### Work function and surface energy of films that contain gold

Shown below are 12 films that contain gold with their work function and surface energy. All values were calculated with PBE using Quantum ESPRESSO.

| crystal | crystal structure | film | work function (eV) | surface energy (J/m²) |
|---|---|---|---|---|
| Li4Mg2GaAu(11-20) | R3m | 6.9 Å | 3.7 | 0.77 |
| K5AuSb2(10-10) | R-3m | 6.9 Å | 2.5 | 0.34 |
| TiAu3(100) | I4/mmm | 8.5 Å | 4.7 | 1.17 |
| ZnAuGe2(100) | Pmn2_1 | 4.0 Å | 4.2 | 0.51 |
| InAu2SnSb2(11-20) | R3m | 4.8 Å | 4.2 | 0.34 |
| AuPt(10-10) | R-3m | 5.8 Å | 5.5 | 1.26 |
| CuAuSn8(010) | C222 | 17.6 Å | 4.0 | 0.34 |
| ScAuSn(110) | half-Heusler | 6.9 Å | 4.3 | 1.23 |
| AgAu(11-20) | WC type | 10.2 Å | 4.5 | 0.90 |
| Au2Pd(001) | Cmcm | 4.1 Å | 5.3 | 1.20 |
| AuPt3(111) | Cu3Au type | 4.6 Å | 5.6 | 1.31 |
| HfGaAu(11-20) | P-6m2 | 6.7 Å | 4.5 | 1.49 |

The work function generally follows the surface energy. A higher surface energy usually comes with a larger work function, though not in every case. The trend does not hold everywhere. Compared with InAu2SnSb2(11-20), Li4Mg2GaAu(11-20) has a higher surface energy (0.77 J/m² against 0.34 J/m²), but its work function is smaller (3.7 eV against 4.2 eV).